Values of formation energy, mean nearest-neighbour distance and density for crystals of space group I4/mmm that contain molybdenum

This table contains calculated formation energy, mean nearest-neighbour distance and density for 13 crystals of space group I4/mmm that contain molybdenum. Method: LDA. Code: VASP 6.6.1. The mean atomic mass is not a calculated result. It follows from the chemical formula.

| crystal | mean atomic mass (u) | formation energy (eV/atom) | mean nearest-neighbour distance (Å) | density (g/cm³) |
|---|---|---|---|---|
| MoSi2 | 50.7 | -0.5824 | 2.575 | 6.4 |
| TaW2Mo2 | 148.1 | -0.0754 | 2.710 | 15.7 |
| Ti3MoC4 | 35.9 | -0.7596 | 2.126 | 6.1 |
| Al3Mo | 44.2 | -0.2649 | 2.652 | 5.0 |
| Ba4Cr2WMoO12 | 56.3 | -2.8613 | 2.095 | 7.7 |
| NbMo2 | 94.9 | -0.0988 | 2.718 | 10.0 |
| Mo4N3 | 60.8 | -0.5610 | 2.100 | 9.5 |
| Ti2MoCN2 | 38.6 | -1.4039 | 2.097 | 6.8 |
| TaW5Mo2 | 161.5 | -0.0496 | 2.722 | 17.3 |
| Cr2WMoPb4O12 | 70.2 | -1.9784 | 2.064 | 9.9 |
| Sr4Cr2WMoO12 | 46.3 | -2.8835 | 2.052 | 6.7 |
| Al4CuMo | 44.6 | -0.2064 | 2.557 | 4.3 |
| MoAs2 | 81.9 | -0.0382 | 2.721 | 8.8 |

No crystal in the table exceeds TaW5Mo2 in density (17.3 g/cm³), and none falls below Al4CuMo (4.3 g/cm³). A higher mean atomic mass mostly goes with a higher density in these crystals. The trend does not hold for MoSi2 relative to Ti2MoCN2: mean atomic mass 50.7 u against 38.6 u, density 6.4 g/cm³ against 6.8 g/cm³. The crystal with the higher mean atomic mass thus has the lower density. Density is the mean atomic mass divided by the volume per atom. For MoSi2 the volume per atom is 13.1 Å³, for Ti2MoCN2 it is 9.4 Å³. This difference outweighs the heavier atoms of MoSi2, so MoSi2 is the less dense crystal. A further exception is Al4CuMo. Its mean atomic mass of 44.6 u is higher than the 35.9 u of Ti3MoC4, yet its density of 4.3 g/cm³ is lower than the 6.1 g/cm³ of Ti3MoC4. Volume per atom: 17.0 Å³ for Al4CuMo, 9.7 Å³ for Ti3MoC4. The larger space taken by each atom accounts for the lower density of Al4CuMo, despite its heavier atoms. Crystals that contain tungsten (5 in the table) average 11.5 g/cm³ in density, against 7.1 g/cm³ for the others.